Listed below are 12 crystals that contain molybdenum together with their density and formation energy, as calculated with r2SCAN+D3(BJ)-ATM using the unnamed plane-wave code.

\begin{tabular}{lrrr}
\hline
crystal & structure & density (g/cm³) & formation energy (eV/atom) \\
\hline
TaMo2N3 & P-6m2 & 11.284 & -0.7182 \\
MoO2 & fluorite & 7.156 & -2.0055 \\
Mo2Se3S & P-6m2 & 6.355 & -0.8242 \\
Mo2Se3S & P-3m1 & 6.354 & -0.8242 \\
TaWMo2As4 & Pmm2 & 10.905 & -0.2828 \\
ReMo3Se3S5 & P3m1 & 6.300 & -0.7798 \\
ReMoS4 & Pm & 6.321 & -0.7524 \\
WMoS4 & P-6m2 & 6.215 & -1.0303 \\
TaMoS4 & P-6m2 & 5.930 & -1.1533 \\
CuIrMo2 & Pmm2 & 13.155 & -0.0459 \\
Pd4Mo & R-3m & 11.667 & -0.0288 \\
W2MoSi4Ge2 & C2 & 9.669 & -0.1776 \\
\hline
\end{tabular}

A crystal with a higher formation energy usually also has a higher density, with some exceptions. ReMo3Se3S5 and MoO2 run against this tendency. ReMo3Se3S5 has the higher formation energy of the two (-0.7798 eV/atom and -2.0055 eV/atom), while its density is lower (6.300 g/cm³ and 7.156 g/cm³). With -0.0288 eV/atom, the formation energy of Pd4Mo is the highest in the table. That of MoO2, -2.0055 eV/atom, is the lowest.